Using the unnamed code and r2SCAN+rVV10, we calculated the maximum atomic spin moments for 8 crystals that contain iron, and the table shows the results. Before these calculations, the structures had been relaxed with r2SCAN. One property here is not a result of the calculations at all: the mean atomic mass follows from the formula alone.

| crystal | structure | mean atomic mass (u) | max. spin moment of an atom (μB) |
|---|---|---|---|
| BaSr2Fe3O9 | P-3m1 | 41.61 | 3.4 |
| Fe6Co5Ni | Cmmm | 57.37 | 3.1 |
| CsFeS2 | Immm | 63.22 | 3.3 |
| CsFeBr4 | P4/mmm | 84.73 | 3.8 |
| InFe | P6/mmm | 85.33 | 2.7 |
| Fe3Pt | Cu3Au type | 90.65 | 3.1 |
| NaFe4Sb12 | Im-3 | 100.44 | 1.1 |
| FePb | P6/mmm | 131.52 | 2.9 |

The maximum atomic spin moment generally moves against the mean atomic mass. Crystals with a higher mean atomic mass mostly show a smaller maximum atomic spin moment, even if not all of them do. The trend does not hold for CsFeBr4 and Fe6Co5Ni. With 84.73 u against 57.37 u, CsFeBr4 is the one whose mean atomic mass is higher, but its maximum atomic spin moment is larger (3.8 μB against 3.1 μB). CsFeBr4 has the largest maximum atomic spin moment in the table, at 3.8 μB, and NaFe4Sb12 the smallest, at 1.1 μB.